Shear modulus, elastic constant C44 and transverse speed of sound of crystals that contain tin

The shear modulus, elastic constant C44 and transverse speed of sound given here for 15 crystals that contain tin come from PET-MAD-S 1.6 calculations in UPET 0.3.1.

```
crystal       structure  shear modulus (GPa)  C44 (GPa)  transverse speed of sound (km/s)
Ti4InSnC2         P-6m2                 89.5         91                             3.792
Si2GeSnC2          P3m1                 77.4         78                             3.995
Li8SnO6          P6_3cm                 43.2         50                             3.775
BeCuSn2As4          I-4                 29.6         42                             2.322
Cu3AuPd2Sn6          R3                 24.5         42                             1.641
CuPdSnSb           P3m1                 31.4         40                             1.907
Sn2SeS             R-3m                 26.8         40                             2.197
Si2GeSn            P31m                 39.9         32                             3.067
Ge9Sn               R3m                 32.4         30                             2.474
LaSn3        Cu3Au type                 20.6         25                             1.651
BaSrSn6           Fm-3m                 19.2         24                             1.711
GeSn2Pb           P-4m2                 18.3         24                             1.694
ZnSnTeSe         P4/mmm                 29.4         21                             2.147
KSnP             P6_3mc                 19.9         19                             2.369
Cs2SnF6           Fm-3m                 18.5         18                             2.068
```

Crystals with a higher transverse speed of sound mostly have a higher shear modulus. Against this, KSnP has a higher transverse speed of sound than CuPdSnSb (2.369 km/s against 1.907 km/s) but a lower shear modulus (19.9 GPa against 31.4 GPa). The transverse speed of sound of Ti4InSnC2 (3.792 km/s) nearly matches that of Li8SnO6 (3.775 km/s), while the shear modulus differs clearly, 89.5 GPa against 43.2 GPa. The transverse speed of sound ranges from 1.641 km/s for Cu3AuPd2Sn6 to 3.995 km/s for Si2GeSnC2.